Here we compare 8 crystals that contain yttrium by their formation energy and band gap. The values are not measured but calculated, with r2SCAN in VASP.

| crystal | structure | formation energy (eV/atom) | band gap (eV) |
|---|---|---|---|
| YSc2AlInN5 | C2/m | -1.46 | 1.482 |
| Y2MgC2 | P-6m2 | 0.05 | 0.000 |
| YNb | CsCl type | 0.65 | 0.000 |
| YSc5N6 | Pmmm | -2.15 | 0.360 |
| YScGa6N8 | C2/m | -0.59 | 0.240 |
| YAl4N5 | I4/m | -1.36 | 2.989 |
| YInTeSe | Ima2 | -1.11 | 0.309 |
| Y3InPN3 | P4/mmm | -1.19 | 0.000 |

Averaged over the 5 crystals that contain nitrogen, the band gap is 1.014 eV. Over the remaining crystals it is 0.103 eV. There is a tendency for band gap and formation energy to run in opposite directions: a larger band gap generally comes with a lower formation energy. Compare YScGa6N8 with Y3InPN3. The band gap of YScGa6N8 is 0.240 eV, that of Y3InPN3 0.000 eV, and yet the formation energy of YScGa6N8 (-0.59 eV/atom) is higher than that of Y3InPN3 (-1.19 eV/atom).